### Calculated Debye temperature, shear modulus and Poisson's ratio for crystals of space group Cm

Here are 14 crystals of space group Cm, and for each one we've got the Debye temperature, shear modulus and Poisson's ratio, computed with PET-OMat-S using UPET 0.3.1.

\begin{tabular}{lrrr}
\hline
crystal & elastic Debye temperature (K) & shear modulus (GPa) & Poisson's ratio \\
\hline
ZnCd4Te2Se2S & 189.83 & 17 & 0.328 \\
GeSn6C & 190.19 & 17 & 0.316 \\
Sn4TeSe2S5 & 233.55 & 21 & 0.248 \\
TaCo3Cu2 & 347.49 & 63 & 0.335 \\
Ge13C3 & 370.60 & 48 & 0.229 \\
Co4NiCu5 & 387.15 & 61 & 0.338 \\
Li4VInO6 & 388.62 & 24 & 0.305 \\
NbPdW2Si5 & 391.54 & 74 & 0.323 \\
Ta3NbN4O4 & 417.77 & 68 & 0.361 \\
Ga2In3N5 & 454.00 & 71 & 0.274 \\
Co3RhRu & 459.99 & 110 & 0.123 \\
Nb3AlC2N2 & 599.58 & 108 & 0.307 \\
TiSiC2 & 647.79 & 68 & 0.327 \\
ScAl2B5N8 & 960.79 & 115 & 0.297 \\
\hline
\end{tabular}

Sorting by Poisson's ratio doesn't put shear modulus in any recognisable order here.